Table: substitution energy and distance to the site's neighbours for point defects in crystals that contain gallium

Below are calculated substitution energy and distance to the site's neighbours for 12 point defects in crystals that contain gallium. The method throughout is PBE, and the code is VASP 6.6.1.

| crystal | crystal structure | defect | substitution energy (eV) | mean distance to neighbours (Å) |
|---|---|---|---|---|
| Al4GaInN6 | P3m1 | Zn-doped, cell of 36 atoms | 4.216 | 2.06 |
| Al2GaN3 | P3m1 | S-doped, cell of 48 atoms | 3.589 | 2.27 |
| GaAlN2 | R3m | Sn-doped, cell of 28 atoms | 3.216 | 2.11 |
| AlGa3O6 | R3 | Si-doped, cell of 40 atoms | 2.934 | 1.84 |
| GaAl3As4 | Pm | Si-doped, cell of 32 atoms | 1.450 | 2.44 |
| GaInSeS | – | Pb-doped, sheet, cell of 36 atoms | 1.434 | 2.75 |
| GaIn3As2P2 | P-4m2 | Si-doped, cell of 32 atoms | 1.138 | 2.45 |
| Ga4PN3 | P3m1 | Ge-doped, cell of 32 atoms | 1.136 | 2.37 |
| Rb2KGaF6 | Fm-3m | Cs-doped, cell of 40 atoms | 0.978 | 2.67 |
| YGa5Co | P4/mmm | Ca-doped, cell of 28 atoms | 0.962 | 3.00 |
| Ti2Ga | P6_3/mmc | Zn-doped, cell of 36 atoms | 0.905 | 2.82 |
| GaCuSe2 | I-42d | Zn-doped, cell of 32 atoms | 0.173 | 2.47 |

Of all the entries, Ca-doped YGa5Co has the largest distance to the site's neighbours, at 3.00 Å, and Si-doped AlGa3O6 has the smallest, at 1.84 Å. If you sort by substitution energy, you will see the distance to the site's neighbours fall as the substitution energy rises for most of the crystals, though not for every one. Take S-doped Al2GaN3 (substitution energy 3.589 eV, distance to the site's neighbours 2.27 Å) and Si-doped AlGa3O6 (substitution energy 2.934 eV, distance to the site's neighbours 1.84 Å). The first has the higher substitution energy, but its distance to the site's neighbours is larger, which goes against the trend. Another case is Pb-doped GaInSeS against Ge-doped Ga4PN3. With 1.434 eV, Pb-doped GaInSeS has a higher substitution energy than Ge-doped Ga4PN3 with 1.136 eV, and still the distance to the site's neighbours of Pb-doped GaInSeS, 2.75 Å, is larger than that of Ge-doped Ga4PN3, 2.37 Å. We treat the defects as neutral, and the defect energies are given for exchange of atoms with the pure elements.